### Crystals of space group Fm-3m, calculated volume per atom and density

Using SevenNet with SevenNet-l3i5, we computed the volume per atom and density of 9 crystals of space group Fm-3m. The table gives the values. Unlike the other columns, the mean atomic mass followed directly from the formula. It was not shown by these calculations that all the crystals can be made. Some of them are only on paper.

```
crystal    volume per atom (Å³)  mean atomic mass (u)  density (g/cm³)
Sr2MgWO6                   12.9                 47.94              6.2
FePb2TeO6                  13.5                 69.38              8.5
Li3Sb                      17.6                 35.65              3.4
Cs2PtCl6                   32.6                 74.84              3.8
Rb2PtI6                    42.7                125.27              4.9
SrTa2PbO6                  13.6                 75.27              9.2
PbSbO3                     15.1                 75.39              8.3
Ba2PrSbO6                  16.5                 63.33              6.4
Rb2SnI6                    46.6                116.78              4.2
```

At the top of the range for density was SrTa2PbO6 with 9.2 g/cm³. At the bottom was Li3Sb with 3.4 g/cm³. In most cases, the crystals with the higher density showed the smaller volume per atom.

An exception to this was found in Rb2PtI6 compared with Li3Sb: 4.9 g/cm³ against 3.4 g/cm³ for the density, which is higher for Rb2PtI6, but 42.7 Å³ against 17.6 Å³ for the volume per atom, which is larger for Rb2PtI6. Rb2PtI6 came out denser than Li3Sb despite taking more volume per atom. The reason was its higher mean atomic mass, 125.27 u compared with 35.65 u. The mean density was 8.7 g/cm³ among the 3 crystals that contain lead and 4.8 g/cm³ among the rest.